Calculated formation energy and density of crystals that contain nickel

Calculated values of the formation energy and density are presented for 13 crystals that contain nickel. The calculations were carried out with VASP at the vdW-DF-cx level.

| crystal | formation energy (eV/atom) | density (g/cm³) |
|---|---|---|
| NiPtIrRu (Pmmm) | 0.097 | 16.932 |
| CoNi2W2Si4 (P3m1) | −0.048 | 8.697 |
| Fe2Co2Ni7Cu (P-4m2) | −0.018 | 9.152 |
| Fe2Co3Ni3 (P-4m2) | −0.039 | 9.081 |
| CrFe2Co2Ni7 (P-4m2) | −0.024 | 9.034 |
| MnFeCoNi (Pmmm) | 0.043 | 9.099 |
| V2CoNi2Si4 (P3m1) | −0.217 | 5.407 |
| CoNi2Mo2Si4 (P3m1) | −0.109 | 6.397 |
| NiPdPtRu (Pmmm) | 0.135 | 14.223 |
| Mn2GaNiN (P4/mmm) | −0.362 | 7.897 |
| MnFe2Co2Ni7 (P-4m2) | −0.054 | 8.970 |
| NiPdGe2 (P2_1/m) | −0.412 | 8.710 |
| NiMo (CsCl type) | 0.271 | 9.872 |

Of the crystals considered, NiMo has the highest formation energy, at 0.271 eV/atom, whereas NiPdGe2 has the lowest, at −0.412 eV/atom. On the whole, the data show a positive tendency, with a higher formation energy mostly found alongside a higher density.

NiPdGe2 and CoNi2Mo2Si4 run counter to this tendency. The density of NiPdGe2 (8.710 g/cm³) exceeds that of CoNi2Mo2Si4 (6.397 g/cm³), whereas the formation energy of NiPdGe2 (−0.412 eV/atom) is lower than that of CoNi2Mo2Si4 (−0.109 eV/atom). For CoNi2W2Si4 and NiPdGe2, the density differs only slightly (8.697 g/cm³ versus 8.710 g/cm³), while the formation energy differs clearly (−0.048 eV/atom versus −0.412 eV/atom).